Using LAK in VASP 6.6.1, we computed the maximum gap near the Fermi level and maximum atomic spin moment of 7 point defects in crystals that contain caesium. The table summarizes what came out. Keep in mind that the geometries come from an earlier relaxation with PBEsol.

```
crystal,crystal structure,defect,max. gap near the Fermi level (eV),max. spin moment of an atom (μB)
CsKCl2,Cmcm,"Cl vacancy (7-fold site), cell of 31 atoms",4.36,0.024
Cs2Mg2I3Br3,P-6m2,"Mg vacancy, cell of 29 atoms",4.12,0.335
Cs2LiInCl6,Fm-3m,16.7% O,3.74,0.724
CsAlO2,I4_1/amd,"Hg-doped, −1% biaxial strain in the (001) plane, cell of 32 atoms",3.42,0.144
CsAgBr2,Cmcm,"S-doped, cell of 32 atoms",2.61,0.205
CsNiCl3,P6_3/mmc,25% Cu,2.28,1.606
Cs2PtC2,P-3m1,"Au-doped, cell of 30 atoms",1.16,0.036
```

Of the crystals listed, the Cl vacancy in CsKCl2 has the largest maximum gap near the Fermi level (4.36 eV) and Au-doped Cs2PtC2 has the smallest maximum gap near the Fermi level (1.16 eV). Knowing the maximum atomic spin moment of a crystal in this set does not tell you much about its maximum gap near the Fermi level.